### Calculated bulk modulus, mean nearest-neighbour distance, Poisson's ratio and elastic constant C11 of crystals that contain titanium

This table gathers bulk modulus, mean nearest-neighbour distance, Poisson's ratio and elastic constant C11 for 14 crystals that contain titanium. All of them came from SevenNet-0 calculations run in SevenNet.

```
crystal        structure  bulk modulus (GPa)  mean nearest-neighbour distance (Å)  Poisson's ratio  C11 (GPa)
TiAu8             I4/mmm               140.9                                 2.88           0.4632        151
Ti2GaCo3        P6_3/mmc               187.1                                 2.48           0.3964        270
TiZnCu2Se4         I-42m                56.0                                 2.44           0.3799         67
TiNiSn      half-Heusler               123.2                                 2.58           0.3705        186
Zr6TiTe2           P-62m                86.2                                 2.90           0.3636        133
TiMo2CN2           P-6m2               309.1                                 2.18           0.3555        404
ZrTiMn2O6             R3               133.4                                 2.03           0.3547        214
Ti2FeCoSb2           R3m               117.8                                 2.53           0.3465        178
HfTiPb2O6          Fm-3m               169.1                                 2.17           0.3465        288
HfTi2N3            P-3m1               277.6                                 2.17           0.3157        428
TiMoN                R3m               260.6                                 2.05           0.3068        438
Hf2TiCN2            P3m1               248.6                                 2.21           0.2960        396
Sr2TiPbO6           P4mm                81.6                                 2.09           0.2732        195
SrCaTi2O6         P4/mmm               171.5                                 2.11           0.2622        310
```

Among these crystals, TiAu8 had the highest Poisson's ratio, at 0.4632, and SrCaTi2O6 the lowest, at 0.2622. Broadly, the crystals with the larger mean nearest-neighbour distances were also those with the higher Poisson's ratios. Not every pair followed this tendency. Hf2TiCN2 had the larger mean nearest-neighbour distance (2.21 Å against 2.03 Å for ZrTiMn2O6), yet its Poisson's ratio was lower: 0.2960 against 0.3547. A similar departure appeared when Zr6TiTe2 was set beside Ti2GaCo3. Although the mean nearest-neighbour distance of Zr6TiTe2 was larger, at 2.90 Å to 2.48 Å, its Poisson's ratio was lower, at 0.3636 against 0.3964. Averaged over the 4 crystals that contain oxygen, the Poisson's ratio came to 0.3091. For the others it was 0.3594. Similar mean nearest-neighbour distances did not mean similar Poisson's ratios: TiAu8 and Zr6TiTe2 had 2.88 Å and 2.90 Å, but 0.4632 and 0.3636.